**Calculated ionisation energy, electron affinity and band gap of films with (10-10) faces**

The table lists the ionisation energy, electron affinity and band gap of 10 films with (10-10) faces. All values were calculated with LDA in GPAW. The input structures had been relaxed with PBEsol first.

| crystal | crystal structure | film | ionisation energy (eV) | electron affinity (eV) | band gap (eV) |
|---|---|---|---|---|---|
| HgS(10-10) | P6_3mc | 7.2 Å | 5.1 | 4.91 | 0.23 |
| SnPb2Te2Se(10-10) | P-3m1 | 15.4 Å | 4.6 | 4.21 | 0.40 |
| GaIn3N4(10-10) | – | 12 Å, Ga at the surface | 5.8 | 5.42 | 0.41 |
| Sn(10-10) | P6_3/mmc | 8.0 Å, H-capped | 4.5 | 3.98 | 0.56 |
| AlGaInAs3(10-10) | – | 7 Å, As at the surface | 5.0 | 4.15 | 0.89 |
| Mg4CdO5(10-10) | – | 14 Å, Cd at the surface | 5.8 | 4.41 | 1.43 |
| MgZnCdTe3(10-10) | P6_3mc | 11.6 Å | 5.5 | 4.06 | 1.48 |
| CdTe(10-10) | wurtzite | 4.0 Å | 5.5 | 3.89 | 1.65 |
| GaN(10-10) | wurtzite | 8.3 Å | 6.0 | 4.31 | 1.72 |
| SiO2(10-10) | P3_121 | 10.0 Å | 8.0 | 4.01 | 3.99 |

In most cases, where the band gap is larger, the ionisation energy is higher. Compare Sn(10-10) and HgS(10-10). Sn(10-10) has the larger band gap, 0.56 eV against 0.23 eV. Its ionisation energy, 4.5 eV, is still lower than the 5.1 eV of HgS(10-10). Of all entries, SiO2(10-10) shows the highest ionisation energy, 8.0 eV. At the other end is Sn(10-10), with 4.5 eV.